Films that contain titanium and their calculated minimum direct gap, electron affinity and ionisation energy

The table below gives minimum direct gap, electron affinity and ionisation energy for 8 films that contain titanium. All values were obtained from HSE06 calculations carried out in VASP. The crystal structures had been relaxed with PBEsol before these calculations.

```
crystal         crystal structure                     film  minimum direct gap (eV)  electron affinity (eV)  ionisation energy (eV)
HfTiO4(010)                P2_1/m                    5.8 Å                     5.87                    2.82                     8.7
TiO2(010)                    Pnma                    3.7 Å                     5.11                    3.79                     8.9
Sc2TiSiO7(010)                 Cm                    4.3 Å                     5.04                    1.51                     6.4
Hf2Ti2SO7(100)                  –    8 Å, S at the surface                     4.31                    3.91                     8.2
KLaTiO4(100)               P4/nmm                    5.7 Å                     4.05                    1.33                     5.2
Ti3SeO5(001)                    –  14 Å, Se at the surface                     2.91                    4.61                     7.3
BaTiSe3(11-20)               P3m1                    4.5 Å                     2.62                    3.04                     5.6
TiSiC2(11-20)                 R3m                    9.5 Å                     1.80                    3.13                     4.7
```

Crystals with a larger minimum direct gap tend to have a higher ionisation energy as well, although the trend is not strict. HfTiO4(010) runs against this trend. Its minimum direct gap is larger than that of TiO2(010) (5.87 eV against 5.11 eV), yet its ionisation energy is lower (8.7 eV against 8.9 eV). The values of the ionisation energy span a range between TiSiC2(11-20), at 4.7 eV, and TiO2(010), at 8.9 eV.